Formation energy and lattice parameter a in a set of crystals of the CsCl type

The table covers 9 crystals of the CsCl type. Its columns give the formation energy and lattice parameter a, computed with WC in Quantum ESPRESSO. Unlike the other values, the mean atomic mass is simply worked out from the formula.

| crystal | mean atomic mass (u) | formation energy (eV/atom) | a (Å) |
|---|---|---|---|
| MnPt | 125 | -0.24 | 3.082 |
| MnAu | 126 | 0.05 | 3.166 |
| ZnAu | 131 | -0.22 | 3.132 |
| CoSi | 44 | -0.46 | 2.757 |
| MnNi | 57 | 0.02 | 2.873 |
| ZnCu | 64 | -0.09 | 2.908 |
| YZn | 77 | -0.37 | 3.516 |
| MnZn | 60 | 0.09 | 2.940 |
| SnPb | 163 | 0.04 | 3.828 |

These crystals show no clear relation between formation energy and mean atomic mass. The formation energy ranges from -0.46 eV/atom for CoSi to 0.09 eV/atom for MnZn.